We calculated the density and maximum zone-centre phonon frequency without LO shift of 13 crystals that contain arsenic. The method was r2SCAN, and the program was the unnamed code. Note one point about the mean atomic mass. It is taken from the formula, not calculated.

\begin{tabular}{lrrrr}
\hline
crystal & structure & mean atomic mass (u) & density (g/cm³) & max. phonon at Γ, no LO shift (cm⁻¹) \\
\hline
AlBAs2 & R3m & 46.9 & 4.3 & 636.7 \\
Ga3InAs2N2 & P3m1 & 62.7 & 5.9 & 614.1 \\
Nb2AsC & P6\_3/mmc & 68.2 & 7.9 & 599.1 \\
GaInAsN & Pmc2\_1 & 68.4 & 6.1 & 579.4 \\
Al4SbAs2P & R3m & 51.3 & 3.6 & 439.2 \\
Si3As4 & P6\_3/m & 54.8 & 3.7 & 420.1 \\
Al5GaAs6 & Pmm2 & 54.5 & 4.0 & 388.2 \\
Ga6SbAsP4 & Cm & 61.6 & 4.7 & 377.4 \\
Ga4SbAs2P & R3m & 72.7 & 5.1 & 360.1 \\
AlGaIn2As4 & Cm & 78.3 & 5.1 & 350.3 \\
In4SbAs2P & R3m & 95.2 & 5.4 & 308.9 \\
Ga2InSbAs2 & Imm2 & 87.6 & 5.5 & 256.6 \\
CuGeAs & half-Heusler & 70.4 & 6.6 & 148.1 \\
\hline
\end{tabular}

- The maximum zone-centre phonon frequency without LO shift ranges from 148.1 cm⁻¹ for CuGeAs to 636.7 cm⁻¹ for AlBAs2.
- As a rule, the mean atomic mass is lower where the maximum zone-centre phonon frequency without LO shift is higher. The rule does not always hold.
- Al5GaAs6 and Nb2AsC are a counterexample. With 599.1 cm⁻¹ against 388.2 cm⁻¹, Nb2AsC has the higher maximum zone-centre phonon frequency without LO shift. But its mean atomic mass is higher: 68.2 u, against 54.5 u for Al5GaAs6.
- The series Al4SbAs2P 439.2 cm⁻¹, Ga4SbAs2P 360.1 cm⁻¹, In4SbAs2P 308.9 cm⁻¹ replaces one element by heavier members of its group. The maximum zone-centre phonon frequency without LO shift falls each time.